This table summarizes density and volume per atom of 11 crystals that contain aluminium, as computed at the PBE level with the unnamed code. The formula alone determines the mean atomic mass listed in the table.

| crystal | density (g/cm³) | mean atomic mass (u) | volume per atom (Å³) |
|---|---|---|---|
| AlRu3B2 (P4/mmm) | 5.5 | 58.6 | 17.6 |
| AlCu2 (P4/mmm) | 4.4 | 51.4 | 19.2 |
| LaAl3N2 (I4mm) | 4.3 | 41.3 | 16.0 |
| Al3Ga3N2 (P-3m1) | 5.0 | 39.8 | 13.3 |
| TiAl3 (P1) | 3.3 | 32.2 | 16.2 |
| Sc4Al (R-3m) | 3.1 | 41.4 | 22.4 |
| Al2Cu3 (P-3m1) | 5.9 | 48.9 | 13.7 |
| Al4P (P6/mmm) | 1.8 | 27.8 | 26.2 |
| Al7C (Fm-3m) | 1.7 | 25.1 | 24.8 |
| Li6AlB3 (Pm-3) | 1.0 | 10.1 | 17.3 |
| Al3Os (Cu3Au type) | 7.8 | 67.8 | 14.5 |

We find the smallest volume per atom for Al3Ga3N2, 13.3 Å³, and the largest for Al4P, 26.2 Å³. In general, density falls as volume per atom rises in this set. For AlRu3B2 and LaAl3N2, the trend is reversed: 17.6 Å³ against 16.0 Å³ in volume per atom, but 5.5 g/cm³ against 4.3 g/cm³ in density, so the density of AlRu3B2 is higher. Although AlRu3B2 has the larger volume per atom, it is the denser of the two. The reason is its higher mean atomic mass, 58.6 u against 41.3 u for LaAl3N2, since density equals mean atomic mass over volume per atom.